# Films that contain copper and their computed mean nearest-neighbour distance and surface energy

Here we have 13 films that contain copper. Their mean nearest-neighbour distance and surface energy were computed with CHGNet 0.3.0, using the chgnet package.

```
crystal        crystal structure    film  mean nearest-neighbour distance (Å)  surface energy (J/m²)
Hf2NiCu(010)                Amm2   8.1 Å                               2.5696                  1.377
CuPt(10-10)                 R-3m   3.9 Å                               2.5807                  1.244
Ti4CuAg(110)              P4/mmm   8.2 Å                               2.6929                  1.164
CuScO2(11-20)           P6_3/mmc   6.4 Å                               1.8726                  0.712
MnCuAs(010)                 Pnma   7.4 Å                               2.4620                  0.569
Cu2O(111)                  Pn-3m   5.0 Å                               1.8332                  0.508
InCuO2(11-20)               R-3m  10.1 Å                               1.9101                  0.494
CuO(101)                P4_2/mmc   5.0 Å                               1.8583                  0.444
CuBi(10-10)            NiAs type   3.8 Å                               2.6506                  0.392
GaCuSe2(110)               I-42d   4.0 Å                               2.3516                  0.224
AlCuTe2(110)               I-42d   4.2 Å                               2.5800                  0.206
CuBr(110)            zinc blende   4.0 Å                               2.3582                  0.034
CuCl(11-20)             wurtzite   7.7 Å                               2.2121                 -0.052
```

The surface energy runs from -0.052 J/m² for CuCl(11-20) up to 1.377 J/m² for Hf2NiCu(010). In this table, the surface energy and the mean nearest-neighbour distance show no clear relation to each other.